## Elastic constant C13, elastic constant C33 and band gap across a set of crystals that contain yttrium

For 15 crystals that contain yttrium I calculated the elastic constant C13, elastic constant C33 and band gap with PBE, using the unnamed code. The results are in the table.

| crystal | C13 (GPa) | C33 (GPa) | band gap (eV) |
|---|---|---|---|
| LuYAl2O6 (P-3m1) | 143.4 | 273 | 3.5 |
| Y2ScAlO6 (P-6m2) | 118.0 | 239 | 3.1 |
| YAlInN3 (P3m1) | 85.6 | 362 | 1.6 |
| YGaIn2O6 (P-6m2) | 90.6 | 209 | 1.3 |
| YGa2N3 (P-3m1) | 81.6 | 369 | 1.1 |
| LiYTeSe (P3m1) | 10.3 | 63 | 1.0 |
| YSc3InN5 (R3m) | 86.3 | 364 | 0.5 |
| Y2ScAlN4 (I4/mmm) | 99.3 | 342 | 0.5 |
| Y2ScAlN4 (R-3m) | 85.4 | 380 | 0.3 |
| Y5Si3Ge (P6_3/mcm) | 38.0 | 104 | 0.0 |
| LiY6In (P-6m2) | 22.5 | 67 | 0.0 |
| LaY (P3m1) | 14.1 | 67 | 0.0 |
| YCd4PO4 (P4/mmm) | 46.8 | 135 | 0.0 |
| LiY6Al (P-6m2) | 22.2 | 70 | 0.0 |
| YScGe (I4/mmm) | 34.8 | 174 | 0.0 |

There was a general tendency for a higher elastic constant C13 to go with a larger band gap. One exception was YCd4PO4: its elastic constant C13 was higher than that of LiYTeSe (46.8 GPa against 10.3 GPa), yet its band gap was smaller (0.0 eV against 1.0 eV). The 4 crystals that contain oxygen had a mean band gap of 2.0 eV, against 0.5 eV for the rest. With PBE, calculated band gaps tend to come out smaller than the measured values.